**Exercise on point defects in crystals that contain silicon: maximum shift of a host atom and density of states near the Fermi level**

The table below lists the maximum shift of a host atom and density of states near the Fermi level of 12 point defects in crystals that contain silicon, all calculated with PBEsol in VASP.

```
crystal	crystal structure	defect	max. shift of a host atom (Å)	DOS within 0.4 eV of the Fermi level (states/eV per atom)
WSiGe	P4/nmm	O interstitial, cell of 25 atoms	0.2	0.334
Co3Si2SeS	R3m	Si-on-S antisite, cell of 28 atoms	0.1	0.521
HfTi3Be4Si4	P2/m	Ti vacancy (site 3 of 3), cell of 23 atoms	0.1	0.361
Co3PdSi4	R3	Co-on-Pd antisite, cell of 32 atoms	0.1	0.336
Si2GeSnC2	P3m1	C vacancy (next to 1 Si), cell of 23 atoms	0.4	0.243
CoNi3Si8	Pmmm	Co interstitial, cell of 25 atoms	2.6	0.198
W4Si5Ge3	Pm	Si vacancy (site 5 of 5), cell of 23 atoms	0.2	0.353
HfTiNb2Si4	R3m	Si vacancy (next to 3 Hf and 3 Ti), cell of 31 atoms	0.1	0.582
Si3Ge2C	I-4m2	C-on-Ge antisite, cell of 30 atoms	0.4	0.117
Si3GeSnC3	P3m1	Si vacancy (site 2 of 3), cell of 31 atoms	0.4	0.127
WMoSi4	C2/m	Si-on-W antisite, cell of 36 atoms	0.0	0.253
Co2NiSi6	P-3m1	Co vacancy, cell of 35 atoms	0.2	0.228
```

Compare the density of states near the Fermi level with the maximum shift of a host atom: where the first is higher, the second is usually smaller. The Si vacancy in W4Si5Ge3 and the Si-on-W antisite in WMoSi4 go against this. The density of states near the Fermi level is higher for the Si vacancy in W4Si5Ge3 (0.353 states/eV per atom) than for the Si-on-W antisite in WMoSi4 (0.253 states/eV per atom), whereas the maximum shift of a host atom of the Si vacancy in W4Si5Ge3, 0.2 Å, is larger than that of the Si-on-W antisite in WMoSi4, 0.0 Å.

Another case that goes against the trend involves the Co interstitial in CoNi3Si8 and the C-on-Ge antisite in Si3Ge2C. Although the density of states near the Fermi level of the Co interstitial in CoNi3Si8 (0.198 states/eV per atom) is higher than that of the C-on-Ge antisite in Si3Ge2C (0.117 states/eV per atom), the maximum shift of a host atom of the Co interstitial in CoNi3Si8 (2.6 Å) is larger than that of the C-on-Ge antisite in Si3Ge2C (0.4 Å). The 3 crystals that contain carbon have a mean density of states near the Fermi level of 0.162 states/eV per atom, the others one of 0.352 states/eV per atom. Of the crystals in the table, the Si vacancy in HfTiNb2Si4 has the highest density of states near the Fermi level, 0.582 states/eV per atom, and the C-on-Ge antisite in Si3Ge2C has the lowest, 0.117 states/eV per atom.